The surface energy and mean nearest-neighbour distance of films that contain aluminium from calculation

We calculated the surface energy and mean nearest-neighbour distance of 15 films that contain aluminium with PET-OMat-S in UPET. The table collects the results.

```
crystal            crystal structure    film  surface energy (J/m²)  mean nearest-neighbour distance (Å)
Cr2Al(110)                    I4/mmm   8.4 Å                   2.29                                 2.41
AlN(110)                 zinc blende   9.3 Å                   2.28                                 1.86
Zr2HfAl3Ni3(010)                Amm2  17.8 Å                   1.97                                 2.55
V2Al5(100)                    P4/mbm   4.5 Å                   1.92                                 2.59
Al3Ni2(11-20)                  P-3m1   8.0 Å                   1.65                                 2.42
InAlN2(100)                   Pna2_1  14.3 Å                   1.61                                 1.93
AlGaNiRu(110)                   P4mm   6.3 Å                   1.60                                 2.51
Al5Ni2Cu3(010)                    Cm   6.0 Å                   1.51                                 2.44
Al2Cu(10-10)               CdI2 type  12.3 Å                   1.01                                 2.51
EuAl2Si2(11-20)                P-3m1   4.2 Å                   0.84                                 2.60
AlAg(11-20)                  WC type   6.0 Å                   0.78                                 2.68
AlGa2In2P5(11-20)                R3m   6.0 Å                   0.69                                 2.40
AlGaInP3(11-20)                 P3m1   7.9 Å                   0.67                                 2.39
Al3Cu2Ag(100)                     C2   6.8 Å                   0.61                                 2.62
Ga3AlAs4(010)                     Cm   4.1 Å                   0.45                                 2.43
```

Of all entries, Cr2Al(110) has the highest surface energy and Ga3AlAs4(010) the lowest surface energy, with 2.29 J/m² and 0.45 J/m². No clear relation between mean nearest-neighbour distance and surface energy appears in these data. A pair with similar mean nearest-neighbour distance but clearly different surface energy is Cr2Al(110) (2.41 Å, 2.29 J/m²) and AlGaInP3(11-20) (2.39 Å, 0.67 J/m²). Crystals that contain gallium (4 in the table) average 0.85 J/m² in surface energy, the others 1.50 J/m².